### Effective hole mass and band gap for a set of crystals that contain sulfur

Below, 6 crystals that contain sulfur are listed together with their effective hole mass and band gap. All values were computed in VASP with revTPSS. All values refer to crystal structures that had been relaxed with r2SCAN+rVV10 in an earlier step.

```
crystal     structure  hole mass (mₑ)  band gap (eV)
Mo4Te4Se3S         Cm             1.7            0.6
Sn4TeSeS2          Pm             0.7            0.4
ScGe2SbS5        P3m1             0.6            0.8
PtSnSe2S2        C2/m             0.4            0.5
Ge2SeS         Pmn2_1             0.4            1.0
Pb2SeS         P4/nmm             0.1            0.3
```

Within this set, the band gap gives no useful indication of the effective hole mass. With 1.0 eV, Ge2SeS has the largest band gap of all entries, whereas the band gap of Pb2SeS, 0.3 eV, is the smallest.